The table below lists the surface energy, work function and density of states near the Fermi level of 11 films with (010) faces, calculated with PBE in VASP 6.6.1.

```
crystal        crystal structure   film  surface energy (J/m²)  work function (eV)  DOS within 0.2 eV of the Fermi level (states/eV per atom)
La6MgIn(010)                  Cm  5.6 Å                  0.794                 2.9                                                       1.75
HfTi3N4(010)                C2/m  4.6 Å                  2.803                 3.3                                                       0.60
VMoH(010)                     Cm  6.3 Å                  2.599                 4.0                                                       0.72
ZrTiC2(010)                 Pmmn  9.1 Å                  1.506                 4.1                                                       0.18
Al2NiAg(010)                C2/m  5.7 Å                  1.225                 4.2                                                       0.56
TiTaSiGe(010)                 Cm  5.4 Å                  1.669                 4.3                                                       0.84
NbWMo(010)                  Fmm2  4.6 Å                  2.695                 4.5                                                       1.09
RhSi(010)                 P2_1/c  6.9 Å                  1.677                 4.6                                                       0.32
BeAl2Ni3(010)               Cmmm  6.0 Å                  1.427                 4.6                                                       0.48
Nb2Se3(010)               P2_1/m  6.9 Å                  0.731                 4.8                                                       0.46
PtOsO4(010)                 Cmmm  9.7 Å                  0.874                 6.2                                                       0.86
```

At one end of the density of states near the Fermi level range stands La6MgIn(010) with 1.75 states/eV per atom. At the other end stands ZrTiC2(010) with 0.18 states/eV per atom. Plotting the work function against the density of states near the Fermi level for these entries gives no recognizable trend.